### Results for crystals with the zinc-blende structure: lattice parameter a, band gap and formation energy

Listed below are the lattice parameter a, band gap and formation energy of 8 crystals with the zinc-blende structure, as calculated with vdW-DF-cx in SIESTA. Keep in mind that the mean atomic mass comes from the chemical formula, not from the calculations.

```
crystal  mean atomic mass (u)   a (Å)  band gap (eV)  formation energy (eV/atom)
BN                      12.41  3.6288            4.5                       -1.63
SiC                     20.05  4.3899            1.3                       -0.25
PtGe                   133.86  5.5904            0.0                        0.02
GaS                     50.89  5.8996            0.0                       -0.33
MgSe                    51.64  6.0057            2.7                       -1.29
ZrSi                    59.65  6.0382            0.0                        0.48
InSe                    96.90  6.5539            0.0                       -0.25
BaS                     84.70  6.9844            2.9                       -2.07
```

Crystals with a larger band gap mostly have a lower formation energy. An exception: SiC has a band gap of 1.3 eV and GaS one of 0.0 eV, so the band gap of SiC is larger. Even so, the formation energy of SiC (-0.25 eV/atom) is higher than that of GaS (-0.33 eV/atom). Of all crystals here, BaS comes out with the lowest formation energy, -2.07 eV/atom. At the other end is ZrSi, with 0.48 eV/atom.